Computed density and mean nearest-neighbour distance for crystals of space group R32 that contain tin

Calculations with PET-MAD-S 1.6, carried out in UPET, provide the density and mean nearest-neighbour distance of the 6 crystals of space group R32 that contain tin listed below. The mean atomic mass listed in the table is obtained from the formula and not from the calculations.

```
crystal    mean atomic mass (u)  density (g/cm³)  mean nearest-neighbour distance (Å)
SrSc2SnO6                 39.22              5.0                               2.0301
Si5Sn                     43.19              4.1                               2.6027
Cu5Sn                     72.74              9.1                               2.6018
Zn5Sn                     74.27              7.0                               2.6156
In5Sn                    115.47              7.3                               3.2888
Au5Sn                    183.93             16.4                               2.9473
```

A tendency is apparent: where the mean atomic mass is higher, the mean nearest-neighbour distance is usually larger as well. One exception is Cu5Sn, compared with Si5Sn. Although the mean atomic mass of Cu5Sn is higher (72.74 u against 43.19 u), its mean nearest-neighbour distance (2.6018 Å) is smaller than that of Si5Sn (2.6027 Å). The largest mean nearest-neighbour distance in the table belongs to In5Sn (3.2888 Å). The smallest belongs to SrSc2SnO6 (2.0301 Å).